**Crystals of space group P-6m2: volume per atom and density**

For 7 crystals of space group P-6m2, we calculated the volume per atom and density with PET-MAD-S 1.6 in UPET 0.3.1, and the results are listed in the table.

```
crystal    volume per atom (Å³)  density (g/cm³)
Al4Ag                      16.3            4.406
CdAg                       19.1            9.596
Mg14AlGa                   21.6            2.098
K6BiSb                     44.2            2.657
Ti2P4Se                    22.8            3.112
Li2NbAgO4                  13.0            4.447
RhRu5                      13.5           12.429
```

The largest volume per atom in the table belongs to K6BiSb, at 44.2 Å³, and the smallest to Li2NbAgO4, at 13.0 Å³. Compare density and volume per atom and you find that the higher the density, the smaller the volume per atom, in most but not all cases. A counterexample is CdAg, which has a higher density than Al4Ag (9.596 g/cm³ against 4.406 g/cm³) and still a volume per atom that is larger (19.1 Å³ against 16.3 Å³). Why is CdAg denser than Al4Ag when its volume per atom is larger? Its atoms are heavier on average (110 u against 43 u). With density given by mean atomic mass over volume per atom, this difference in mass decides the comparison. Averaged over the 3 crystals that contain silver, the volume per atom is 16.1 Å³, compared with 25.5 Å³ for the remaining ones.